### Table: mean nearest-neighbour distance and surface energy of films that contain nickel

Below are mean nearest-neighbour distance and surface energy of 13 films that contain nickel. All values come from MACE-MPA-0 calculations run in MACE.

| crystal | crystal structure | film | mean nearest-neighbour distance (Å) | surface energy (J/m²) |
|---|---|---|---|---|
| NiRhAs(100) | P4/nmm | 8.9 Å | 2.37 | 1.342 |
| Fe2Ni5(100) | C2/m | 10.0 Å | 2.43 | 2.408 |
| Ni4W(001) | I4/m | 5.3 Å | 2.53 | 3.004 |
| CoNiSi(110) | half-Heusler | 7.6 Å | 2.27 | 1.381 |
| Co2Ni2Pt(11-20) | R3m | 5.1 Å | 2.41 | 2.174 |
| Mn2NiSi(100) | I-4m2 | 3.6 Å | 2.38 | 1.762 |
| Al5NiCu4(010) | Cm | 6.1 Å | 2.46 | 1.314 |
| NiAs2(100) | Pnnm | 11.7 Å | 2.33 | 1.175 |
| Al5NiCu2Ag2(010) | Cm | 8.2 Å | 2.50 | 1.133 |
| CaNiAgP2(100) | I-4m2 | 8.1 Å | 2.44 | 0.747 |
| Al2NiCu(110) | P4/mmm | 8.2 Å | 2.48 | 1.226 |
| NiPdSi2(001) | P2_1/m | 17.8 Å | 2.33 | 1.560 |
| Al2NiAg(11-20) | R3m | 4.3 Å | 2.53 | 1.126 |

In this set, the mean nearest-neighbour distance does not follow the surface energy in any clear way. The surface energy ranges from 0.747 J/m² for CaNiAgP2(100) to 3.004 J/m² for Ni4W(001).